Calculated work function and mean nearest-neighbour distance for films that contain titanium

The table lists work function and mean nearest-neighbour distance for 9 films that contain titanium, all calculated at the PBEsol level with the unnamed code.

```
crystal,crystal structure,film,work function (eV),mean nearest-neighbour distance (Å)
TiW(100),Cmmm,9.4 Å,3.89,2.6483
TiTa4Mo5(110),P4/mmm,6.8 Å,4.76,2.7178
Ti4GaTl(10-10),–,"8 Å, Tl at the surface",4.14,2.5683
TiTaSi2(010),–,"10 Å, Ta at the surface",4.24,2.4599
Ti2In5(100),P4/mbm,14.9 Å,3.87,2.9000
TiTaC(11-20),P3m1,6.1 Å,3.44,2.0616
TiPtSi(010),Pnma,5.7 Å,4.68,2.4395
TiTaSi4(100),Amm2,8.8 Å,4.62,2.4746
ZrTiCo(001),–,"10 Å, Zr at the surface",4.04,2.5892
```

Within this set, the mean nearest-neighbour distance cannot be read off from the work function. Between TiTaC(11-20) (2.0616 Å) and Ti2In5(100) (2.9000 Å) lies the whole spread of mean nearest-neighbour distance in this table.